Maximum atomic spin moment and lattice parameter a for a set of crystals of space group P2_13

The table lists the maximum atomic spin moment and lattice parameter a of 11 crystals of space group P2_13, calculated with PBE+U in VASP.

```
crystal   max. spin moment of an atom (μB)  a (Å)
K3VO3                                 0.00   8.62
KCrGeO4                               2.85   8.09
NaCrSiO4                              2.86   7.58
Na3CrO3                               2.87   7.87
TlFeGeO4                              4.24   8.16
TlFeSiO4                              4.27   7.98
RbMnBO3                               4.62   7.24
EuRhP                                 6.71   6.32
EuIrP                                 6.71   6.34
EuRhGe                                6.74   6.59
EuMgNi                                6.75   6.71
```

On the whole, the lattice parameter a and the maximum atomic spin moment move in opposite directions, with a larger lattice parameter a mostly matching a smaller maximum atomic spin moment. A departure from this pattern appears for EuMgNi and EuRhP. The lattice parameter a is larger for EuMgNi (6.71 Å) than for EuRhP (6.32 Å), yet the maximum atomic spin moment is larger for EuMgNi (6.75 μB) than for EuRhP (6.71 μB). The largest lattice parameter a in the table belongs to K3VO3, at 8.62 Å, and the smallest lattice parameter a to EuRhP, at 6.32 Å.